Calculated values of Debye temperature, Poisson's ratio and effective electron mass are given for 13 crystals of space group Cm that contain phosphorus. All calculations were carried out in the unnamed plane-wave code at the PBEsol level.

```
crystal	elastic Debye temperature (K)	Poisson's ratio	electron mass (mₑ)
AlInBP3	479	0.2606	0.34
Ga5BP6	483	0.2321	0.31
B3SbAsP	656	0.1580	0.29
Al3Ga2InP6	436	0.2692	0.25
Al3Ga2InAs2P4	393	0.2684	0.19
AlGaInP3	393	0.2720	0.15
Na4Mg4Sb3P	229	0.2483	0.10
AlGa2In3As2P4	328	0.2762	0.07
Al3In5As4P4	310	0.2855	0.07
AlIn2As2P	294	0.2854	0.05
Zn3In3AsP2Te3	244	0.2970	0.04
Ga3SbAsP	326	0.2445	0.04
In7AsP6	285	0.2921	0.03
```

- The Poisson's ratios range from 0.1580 for B3SbAsP to 0.2970 for Zn3In3AsP2Te3.
- The effective electron masses roughly run against the Poisson's ratios, with the smaller effective electron masses found mostly among the crystals of higher Poisson's ratio.
- This does not hold for AlGaInP3 compared with Ga3SbAsP. With a higher Poisson's ratio, 0.2720 versus 0.2445, AlGaInP3 nonetheless has a larger effective electron mass, 0.15 mₑ versus 0.04 mₑ.
- Averaged over the 9 crystals that contain indium, the Poisson's ratio is 0.2785. For the remaining crystals the mean is 0.2207.